Computed band gaps for crystals of space group R3c that contain oxygen

Below are the band gaps of 15 crystals of space group R3c that contain oxygen, obtained from PBE calculations in VASP. The calculations rest on structures relaxed earlier with PBEsol. The mean atomic mass requires no calculation, since the formula alone fixes it.

```
crystal  mean atomic mass (u)  band gap (eV)
TiFeO3                  30.34           0.00
NaNbO3                  32.78           2.68
TiGaO3                  33.12           0.00
YScO3                   36.37           4.64
AlInO3                  37.96           2.52
VRuO3                   40.00           0.00
ScInO3                  41.55           2.93
GaInO3                  46.51           1.78
LiTaO3                  47.18           3.83
YInO3                   50.34           2.75
RuSbO3                  54.17           0.00
LaYO3                   55.16           4.30
LuYO3                   62.37           4.58
BiFeO3                  62.56           0.00
RuBiO3                  71.61           0.00
```

YScO3 and LuYO3 have nearly the same band gap, 4.64 eV and 4.58 eV, but clearly different values of mean atomic mass, 36.37 u and 62.37 u. Ranked by band gap, the crystals show no orderly sequence in mean atomic mass.